Ran 8 zirconium-doped crystals in UPET 0.3.1 with PET-OMat-S. The table lists the resulting substitution energy and change in volume per atom.

```
crystal    crystal structure                      defect  substitution energy (eV)  change in volume (%)
Ta2O5                   Cmmm  Zr-doped, cell of 28 atoms                       0.2                   1.5
NbAlNi2              Heusler  Zr-doped, cell of 32 atoms                      -0.8                   0.8
NbSi2                 I4/mmm  Zr-doped, cell of 27 atoms                       0.3                   1.3
NbRu2Mo               P4/mmm  Zr-doped, cell of 32 atoms                      -0.5                   0.7
Th3Na             Cu3Au type  Zr-doped, cell of 32 atoms                      -1.4                  -0.8
CdTe             zinc blende  Zr-doped, cell of 32 atoms                       0.7                   0.9
Ti2Sn               P6_3/mmc  Zr-doped, cell of 36 atoms                      -0.3                   0.9
TiNbAl5Cu             P4/mmm  Zr-doped, cell of 32 atoms                      -0.1                   1.4
```

- Largest value of substitution energy is for Zr-doped CdTe (0.7 eV). Smallest is for Zr-doped Th3Na (-1.4 eV).
- Most crystals here follow one pattern. The larger the change in volume per atom, the higher the substitution energy. A few break it.
- Zr-doped TiNbAl5Cu is an exception with respect to Zr-doped CdTe. Its change in volume per atom is larger (1.4 % against 0.9 %), but its substitution energy is lower (-0.1 eV against 0.7 eV).

Defects: neutral. Energies: atoms exchanged with the pure elements.